**Calculated distance to the site's neighbours, change in volume per atom and maximum gap near the Fermi level of point defects in crystals that contain oxygen**

We calculate the distance to the site's neighbours, change in volume per atom and maximum gap near the Fermi level of 12 point defects in crystals that contain oxygen with PBE, using Quantum ESPRESSO, and collect the results in the table below.

| crystal | crystal structure | defect | mean distance to neighbours (Å) | change in volume (%) | max. gap near the Fermi level (eV) |
|---|---|---|---|---|---|
| BaTiO3 | Amm2 | N-doped, cell of 30 atoms | 2.03 | 1.343 | 0.877 |
| Ba2ZrTiO6 | Fm-3m | 8.33% N | 2.11 | 1.228 | 1.183 |
| K2TaBiO6 | Fm-3m | H-doped, cell of 30 atoms | 2.12 | 2.379 | 1.823 |
| ScAlO3 | R3c | 25% Co | 1.96 | -0.055 | 1.882 |
| TiO2 | P4_2/mnm | Nb-doped, cell of 24 atoms | 2.00 | 1.821 | 1.990 |
| ZrTi2Pb3O9 | P4mm | Sb-doped, cell of 30 atoms | 2.20 | -1.102 | 2.047 |
| NaLiNb2O6 | R3 | W-doped, cell of 40 atoms | 1.92 | -0.526 | 2.407 |
| La5YO9 | P3m1 | 20% Zr | 2.35 | -5.205 | 2.721 |
| Mg4ZnO5 | C2/m | F-doped, cell of 30 atoms | 2.27 | 2.975 | 2.841 |
| MgHfAl2O6 | Imm2 | Bi-doped, cell of 40 atoms | 2.48 | 2.976 | 2.866 |
| ZrO2 | P2_1/c | 25% Nb | 2.14 | -1.777 | 2.911 |
| Si3GeO8 | P2/m | 8.33% B | 1.95 | 0.913 | 3.397 |

Knowing the maximum gap near the Fermi level of a crystal here tells you little about its distance to the site's neighbours.